**Results for crystals of space group Fm-3m that contain chlorine: band gaps**

The table below covers 10 crystals of space group Fm-3m that contain chlorine. Its columns give the band gaps. None of these values was measured. They come from r2SCAN calculations in VASP. The structures used here come from an earlier relaxation with PBE. The mean atomic mass is not a calculated result. It follows from the formula.

```
crystal,mean atomic mass (u),band gap (eV)
Cs2GeCl6,61,2.59
Na6CdCl8,36,4.79
Cs2AgSbCl6,71,1.69
Cs2TeCl6,67,2.98
K2ReCl6,53,1.78
Rb2TeCl6,57,2.86
Cs2TaCl6,73,0.00
Cs2InAgCl6,70,1.56
Cs2PbCl6,76,1.64
Li6MnCl8,25,3.52
```

Crystals with a larger band gap tend to have a lower mean atomic mass. Cs2TeCl6 and K2ReCl6 break the pattern. Cs2TeCl6 has the larger band gap, at 2.98 eV against 1.78 eV. Its mean atomic mass, 67 u, is higher than the 53 u of K2ReCl6. Among the crystals that contain caesium, 6 in all, the mean band gap is 1.74 eV. Among the others it is 3.24 eV.